We calculated the density, formation energy and net spin moment per atom for 9 crystals of space group R-3m that contain fluorine, using PBEsol in GPAW 26.7.0, and collected the results in the table that follows.

```json
[
  {"crystal": "Na4VSiF12", "density (g/cm³)": 2.974, "formation energy (eV/atom)": -2.886, "net moment per atom (μB)": 0.1},
  {"crystal": "Na4MnSiF12", "density (g/cm³)": 3.058, "formation energy (eV/atom)": -2.779, "net moment per atom (μB)": 0.2},
  {"crystal": "Cs4CdNi3F12", "density (g/cm³)": 5.322, "formation energy (eV/atom)": -2.212, "net moment per atom (μB)": 0.3},
  {"crystal": "Cs4MnNi3F12", "density (g/cm³)": 5.167, "formation energy (eV/atom)": -2.212, "net moment per atom (μB)": 0.6},
  {"crystal": "MnTl4SnF12", "density (g/cm³)": 6.534, "formation energy (eV/atom)": -2.163, "net moment per atom (μB)": 0.2},
  {"crystal": "Cs4Ni3HgF12", "density (g/cm³)": 5.632, "formation energy (eV/atom)": -2.108, "net moment per atom (μB)": 0.3},
  {"crystal": "GaCuF4", "density (g/cm³)": 5.347, "formation energy (eV/atom)": -1.814, "net moment per atom (μB)": 0.0},
  {"crystal": "BaCuCl2F2", "density (g/cm³)": 3.778, "formation energy (eV/atom)": -1.700, "net moment per atom (μB)": 0.2},
  {"crystal": "TlCuF4", "density (g/cm³)": 7.375, "formation energy (eV/atom)": -1.477, "net moment per atom (μB)": 0.1}
]
```

There is a tendency here: where the density is higher, the formation energy is usually higher too. The tendency does not hold for every pair. MnTl4SnF12 has the higher density (6.534 g/cm³ against 3.778 g/cm³ for BaCuCl2F2), yet its formation energy of -2.163 eV/atom is lower than that of BaCuCl2F2, at -1.700 eV/atom.